### Computed maximum atomic spin moment and gap between filled and empty levels for point defects in crystals that contain oxygen

The table lists the maximum atomic spin moment and gap between filled and empty levels of 11 point defects in crystals that contain oxygen, calculated with PBEsol+D3(BJ) in GPAW 26.7.0. Before these calculations, the structures were relaxed with PBEsol.

| crystal | crystal structure | defect | max. spin moment of an atom (μB) | gap between filled and empty levels (eV) |
|---|---|---|---|---|
| SnSiO4 | C222_1 | 12.5% P | 0.31 | 0.722 |
| SiO2 | P1 | 6.25% N | 0.28 | 0.639 |
| GeSnO4 | Cmmm | N-doped, cell of 24 atoms | 0.29 | 0.523 |
| Si2GeO6 | C2 | Bi-doped, cell of 36 atoms | 0.14 | 0.424 |
| GeO2 | P3_121 | Ge vacancy, cell of 26 atoms | 0.62 | 0.359 |
| LiAlO2 | R-3m | Ge-doped, +1% biaxial strain in the (0001) plane, cell of 52 atoms | 0.27 | 0.276 |
| CdSeO3 | Pnma | 25% Sb | 0.21 | 0.148 |
| Si3GeO8 | P2/m | 6.25% P | 0.28 | 0.127 |
| SiGe3O8 | C2 | In-doped, cell of 48 atoms | 0.13 | 0.000 |
| AlGaO3 | – | Hg-doped, sheet, cell of 35 atoms | 0.09 | 0.000 |
| AlCuO2 | R-3m | Cd-doped, cell of 28 atoms | 0.12 | 0.000 |

- Of all entries, the Ge vacancy in GeO2 has the largest maximum atomic spin moment (0.62 μB) and Hg-doped AlGaO3 the smallest maximum atomic spin moment (0.09 μB).
- The maximum atomic spin moment and the gap between filled and empty levels tend to rise together across the table.
- Si3GeO8 with 6.25% P and Bi-doped Si2GeO6 are one exception to this tendency: Si3GeO8 with 6.25% P has the larger maximum atomic spin moment (0.28 μB against 0.14 μB), yet its gap between filled and empty levels is smaller (0.127 eV against 0.424 eV).